The table lists the density of states near the Fermi level and maximum atomic spin moment of 17 crystals that contain iron, calculated with PBE in Quantum ESPRESSO. The crystal structures come from a prior relaxation with PBEsol.

| crystal | structure | DOS within 0.2 eV of the Fermi level (states/eV per atom) | max. spin moment of an atom (μB) |
|---|---|---|---|
| FeB2 | P6/mmm | 0.654 | 0.625 |
| Fe2WB4 | Immm | 0.491 | 0.655 |
| Fe2MoB4 | Immm | 0.527 | 0.711 |
| Fe2O3 | R-3c | 0.784 | 0.863 |
| FeCuSi2 | Pmn2_1 | 0.274 | 1.004 |
| Zn2Fe3Co3C2 | P4mm | 0.706 | 1.369 |
| Cd2Fe3Co3C2 | P4mm | 0.852 | 1.541 |
| Fe4Ni | Fmmm | 1.043 | 2.427 |
| MnFe2NiGe2 | P3m1 | 0.820 | 2.588 |
| Fe2Co3Ni3 | P4mm | 0.762 | 2.728 |
| FeNi | CsCl type | 1.532 | 2.743 |
| Fe6CoPt | P4/mmm | 0.581 | 2.755 |
| Fe3Co2 | I4/mmm | 0.635 | 2.756 |
| AlFeCo2 | Heusler | 0.239 | 2.772 |
| Fe2Ni2AuPt3 | Pmm2 | 0.895 | 3.155 |
| FeAuPt2 | P4/mmm | 0.912 | 3.293 |
| BiFeO3 | P4mm | 0.170 | 3.402 |

In this table, the density of states near the Fermi level and the maximum atomic spin moment show no clear relation. The 5 crystals that contain nickel have a mean density of states near the Fermi level of 1.010 states/eV per atom, the others a mean of 0.569 states/eV per atom. BiFeO3 marks the lower end of the density of states near the Fermi level values with 0.170 states/eV per atom, and FeNi the upper end with 1.532 states/eV per atom.